The table lists mean nearest-neighbour distance, density and formation energy for 8 crystals of space group P2/m, all calculated at the optB88-vdW level with SIESTA.

| crystal | mean nearest-neighbour distance (Å) | density (g/cm³) | formation energy (eV/atom) |
|---|---|---|---|
| PtReSe4 | 2.5523 | 8.81 | -0.10 |
| Y6ScInN8 | 2.3968 | 5.90 | -1.95 |
| PtReS4 | 2.4097 | 7.54 | -0.46 |
| ReSnTe4 | 2.7785 | 7.56 | 0.08 |
| TaWMo2 | 2.7602 | 14.06 | -0.09 |
| TaBiBr8 | 2.6017 | 5.37 | -1.17 |
| PtReTe4 | 2.7296 | 9.11 | 0.08 |
| Nb3MoSi8 | 2.6863 | 5.59 | -0.32 |

At 2.7785 Å, the mean nearest-neighbour distance of ReSnTe4 is the largest in the set, while Y6ScInN8 sits at the bottom with 2.3968 Å. Sorting by formation energy puts the crystals roughly, but not strictly, in order of rising mean nearest-neighbour distance. PtReSe4 and TaBiBr8 go against this: PtReSe4 has the higher formation energy (-0.10 eV/atom against -1.17 eV/atom), yet its mean nearest-neighbour distance is smaller, 2.5523 Å against 2.6017 Å. In PtReS4 2.4097 Å, PtReSe4 2.5523 Å, PtReTe4 2.7296 Å, only one element changes, moving down its group, and each step raises the mean nearest-neighbour distance.